This table collects calculated density of states at the Fermi level, density, mean nearest-neighbour distance and formation energy for 8 crystals of space group Cmmm. All values come from PBEsol calculations carried out in VASP 6.6.1.

```
crystal  DOS at the Fermi level (states/eV per atom)  density (g/cm³)  mean nearest-neighbour distance (Å)  formation energy (eV/atom)
As2O5                                           0.19              5.0                                 1.80                     -0.9096
MnCrF4                                          0.37              4.1                                 2.02                     -2.1771
NbMo                                            0.58              9.6                                 2.75                     -0.0867
HfTa                                            1.66             15.6                                 2.91                      0.1548
Sb2O5                                           0.09              5.6                                 1.95                     -1.2741
TiNbSe4                                         0.52              5.7                                 2.50                     -0.8339
TiNbO4                                          0.63              5.1                                 1.98                     -2.9089
TiTa                                            1.74             11.2                                 2.81                      0.0584
```

Of the crystals listed, TiTa has the highest density of states at the Fermi level, at 1.74 states/eV per atom, and Sb2O5 the lowest, at 0.09 states/eV per atom. A larger mean nearest-neighbour distance generally goes with a higher density of states at the Fermi level in this table, with some exceptions. One exception is TiNbSe4: its mean nearest-neighbour distance of 2.50 Å is larger than the 1.98 Å of TiNbO4, but its density of states at the Fermi level, 0.52 states/eV per atom, is lower than that of TiNbO4, 0.63 states/eV per atom. The 3 crystals that contain oxygen have a mean density of states at the Fermi level of 0.30 states/eV per atom, against 0.97 states/eV per atom for the others.